Calculated maximum atomic spin moments of crystals that contain iron

This table contains maximum atomic spin moments of 15 crystals that contain iron, computed at the PBE level with Quantum ESPRESSO. The calculations were performed on structures relaxed in advance with PBEsol. The mean atomic mass is derived from the chemical formula rather than from the calculations.

| crystal | mean atomic mass (u) | max. spin moment of an atom (μB) |
|---|---|---|
| Fe2O3 (R-3c) | 31.9 | 0.9 |
| FeSb (Cmcm) | 88.8 | 1.5 |
| MnFe2PtB2 (Cmm2) | 63.9 | 2.1 |
| Sr3FeN3 (P6_3/m) | 51.5 | 1.4 |
| AlFe2SbO6 (R3) | 35.6 | 3.4 |
| Fe2PI (R-3m) | 67.4 | 1.0 |
| Ta2FeCuO7 (C2) | 53.9 | 3.6 |
| Fe3N4 (Fd-3m) | 31.9 | 1.3 |
| FeCo (CsCl type) | 57.4 | 2.8 |
| Mn3FeCo4P4 (Pm) | 48.4 | 2.5 |
| Cr2FeO4 (spinel) | 32.0 | 3.1 |
| MnFe2NiB4 (Pm) | 33.6 | 1.4 |
| MnFeNi9Pt (P4mm) | 69.5 | 3.2 |
| FeSe3C (R-3c) | 61.0 | 1.5 |
| CrFeAs2 (Pmc2_1) | 64.4 | 1.2 |

Within this set, the mean atomic mass and the maximum atomic spin moment vary without a clear connection. The largest maximum atomic spin moment in the table is found for Ta2FeCuO7 (3.6 μB), the smallest for Fe2O3 (0.9 μB).